## Calculated substitution energy, change in volume per atom, distance to the site's neighbours and maximum gap near the Fermi level of antimony-doped crystals that contain tin

Calculations with r2SCAN in VASP give the substitution energy, change in volume per atom, distance to the site's neighbours and maximum gap near the Fermi level for each of the 13 antimony-doped crystals that contain tin in the table.

| crystal | crystal structure | defect | substitution energy (eV) | change in volume (%) | mean distance to neighbours (Å) | max. gap near the Fermi level (eV) |
|---|---|---|---|---|---|---|
| HfSn3S8 | R-3m | Sb-doped, cell of 24 atoms | 0.93 | 0.498 | 2.6205 | 0.21 |
| Si4Ge3Sn | Cm | Sb-doped, cell of 32 atoms | 0.63 | 0.153 | 2.6115 | 0.46 |
| ZnSnP2 | I-42d | Sb-doped, cell of 32 atoms | 1.44 | 0.685 | 2.6088 | 0.59 |
| Si7Sn | I-42m | Sb-doped, cell of 32 atoms | 0.55 | -0.211 | 2.6051 | 0.48 |
| Si3Sn | P-4m2 | Sb-doped, cell of 32 atoms | 0.66 | -0.247 | 2.5941 | 0.28 |
| SnS2 | I-42d | Sb-doped, cell of 30 atoms | 1.66 | 1.056 | 2.5096 | 1.19 |
| BaAg2SnS4 | I222 | Sb-doped, cell of 32 atoms | 1.74 | 0.530 | 2.4991 | 0.67 |
| Zn4GeSnO8 | F-43m | Sb-doped, cell of 28 atoms | 3.00 | 6.658 | 2.2414 | 0.78 |
| NaSnN | P6_3mc | Sb-doped, cell of 24 atoms | 1.17 | 0.169 | 2.1539 | 1.29 |
| SiGe3Sn2N8 | Pm | Sb-doped, cell of 28 atoms | 2.00 | -0.917 | 2.0588 | 0.53 |
| SiGeSn2O8 | Cmmm | Sb-doped, cell of 48 atoms | 1.92 | 2.506 | 2.0406 | 1.76 |
| Si2SnN4 | Pm | Sb-doped, cell of 28 atoms | 6.25 | 1.689 | 2.0292 | 0.64 |
| SnC7 | P-43m | Sb-doped, cell of 32 atoms | 1.42 | 0.419 | 1.9406 | 1.05 |

On the whole, the distance to the site's neighbours and the maximum gap near the Fermi level move in opposite directions: where the distance to the site's neighbours is larger, the maximum gap near the Fermi level is mostly smaller. An exception can be seen in Sb-doped SnS2 and Sb-doped SiGe3Sn2N8. With a distance to the site's neighbours of 2.5096 Å against 2.0588 Å, Sb-doped SnS2 has the larger distance to the site's neighbours, and still its maximum gap near the Fermi level is larger: 1.19 eV against 0.53 eV for Sb-doped SiGe3Sn2N8. Although Sb-doped SiGe3Sn2N8 and Sb-doped SiGeSn2O8 are nearly equal in distance to the site's neighbours, 2.0588 Å against 2.0406 Å, they differ clearly in maximum gap near the Fermi level, 0.53 eV against 1.76 eV. A mean distance to the site's neighbours of 2.0806 Å is found for the 3 crystals that contain nitrogen, against 2.4271 Å for the remaining ones. The largest distance to the site's neighbours belongs to Sb-doped HfSn3S8, at 2.6205 Å. The smallest distance to the site's neighbours belongs to Sb-doped SnC7, at 1.9406 Å.

The defects are neutral, and their energies are for atoms exchanged with the pure elements.